## Band gap and ionisation energy of films with (100) faces

This data set holds 19 films with (100) faces with their band gap and ionisation energy, all calculated with PBE using Quantum ESPRESSO.

| crystal | crystal structure | film | band gap (eV) | ionisation energy (eV) |
|---|---|---|---|---|
| In2TeS(100) | Pmn2_1 | 4.3 Å | 1.127 | 5.5 |
| Ga5As2P3(100) | I-4m2 | 4.0 Å | 1.735 | 5.3 |
| BaZrS3(100) | Pnma | 10.8 Å | 1.018 | 5.8 |
| Cd5TeSe4(100) | I-4m2 | 6.7 Å | 1.243 | 5.4 |
| In5AsP4(100) | I-4m2 | 8.5 Å | 1.065 | 5.1 |
| Al2O3(100) | C2/m | 11.6 Å | 4.319 | 6.9 |
| AlGaO3(100) | C2/m | 17.9 Å | 3.108 | 7.1 |
| AlNO4(100) | I-4 | 4.6 Å | 3.037 | 7.7 |
| BeO(100) | P4_2/mnm | 11.6 Å | 5.700 | 6.9 |
| Zn4CdSe5(100) | I-4m2 | 6.2 Å | 1.627 | 5.6 |
| CuBiSCl2(100) | Cmcm | 8.0 Å | 0.921 | 5.3 |
| Zn4CdTe4S(100) | Imm2 | 4.3 Å | 2.289 | 5.6 |
| BaBrCl(100) | P4/nmm | 9.9 Å | 4.715 | 6.8 |
| Ge4Se5S3(100) | C2 | 10.2 Å | 1.319 | 5.6 |
| Mg3PN(100) | Pnma | 11.8 Å | 1.169 | 3.4 |
| ScGaO3(100) | C2/m | 6.3 Å | 3.561 | 6.6 |
| ZrTiO4(100) | C2/m | 10.3 Å | 1.980 | 6.0 |
| Ga5SbP4(100) | Imm2 | 8.0 Å | 1.176 | 5.2 |
| SnSiO4(100) | P2_1 | 9.3 Å | 2.514 | 8.1 |

In most pairs of crystals, the one with the larger band gap also had the higher ionisation energy. Ga5As2P3(100) and BaZrS3(100) did not fit this. The band gap of Ga5As2P3(100) was larger (1.735 eV against 1.018 eV), but its ionisation energy, 5.3 eV, was lower than the 5.8 eV of BaZrS3(100). Likewise, BaBrCl(100) had a larger band gap than SnSiO4(100), 4.715 eV compared with 2.514 eV. Its ionisation energy, at 6.8 eV, was nevertheless lower than the 8.1 eV recorded for SnSiO4(100). Of all entries, SnSiO4(100) had the highest ionisation energy, at 8.1 eV, and Mg3PN(100) the lowest, at 3.4 eV. Of the crystals in the table, 7 contain oxygen. Their mean ionisation energy was 7.0 eV, against 5.4 eV for the others.